Crystals of space group Imm2 and their formation energy and mean nearest-neighbour distance

The table below holds 9 crystals of space group Imm2. Its columns give the formation energy and mean nearest-neighbour distance. The values come from calculations with PBEsol in VASP. The mean atomic mass is not a calculated result. It follows directly from the formula.

| crystal | mean atomic mass (u) | formation energy (eV/atom) | mean nearest-neighbour distance (Å) |
|---|---|---|---|
| In2Sb2Te3Se3 | 109 | -0.1794 | 2.9083 |
| Hg3SeS2 | 124 | -0.1805 | 2.5663 |
| NiPtRuSi6 | 58 | -0.4766 | 2.3672 |
| Ta3Nb2Si3C2 | 84 | -0.2094 | 2.3284 |
| CoNi3RuSi10 | 41 | -0.5010 | 2.3204 |
| HfMo4CN4 | 63 | -0.6067 | 2.1345 |
| Ga2InAsN2 | 60 | -0.1285 | 2.0937 |
| Al4Ag3AuO8 | 47 | -2.0484 | 1.9555 |
| BaGe6N8 | 46 | -0.3795 | 1.8928 |

The largest mean nearest-neighbour distance in the table is that of In2Sb2Te3Se3. The smallest is that of BaGe6N8. Crystals with a larger mean nearest-neighbour distance mostly have a higher mean atomic mass as well. This is a tendency, not a strict rule. An exception appears with NiPtRuSi6 and HfMo4CN4. Of the two, NiPtRuSi6 has the larger mean nearest-neighbour distance: 2.3672 Å versus 2.1345 Å. Its mean atomic mass, however, is lower: 58 u versus 63 u. CoNi3RuSi10 and Ga2InAsN2 give another counterexample. Here CoNi3RuSi10 has a larger mean nearest-neighbour distance than Ga2InAsN2, at 2.3204 Å versus 2.0937 Å. But the mean atomic mass of CoNi3RuSi10 is lower, at 41 u versus 60 u. Compare Ta3Nb2Si3C2 with CoNi3RuSi10. The mean nearest-neighbour distance is almost equal, 2.3284 Å against 2.3204 Å. The mean atomic mass, however, is 84 u against 41 u.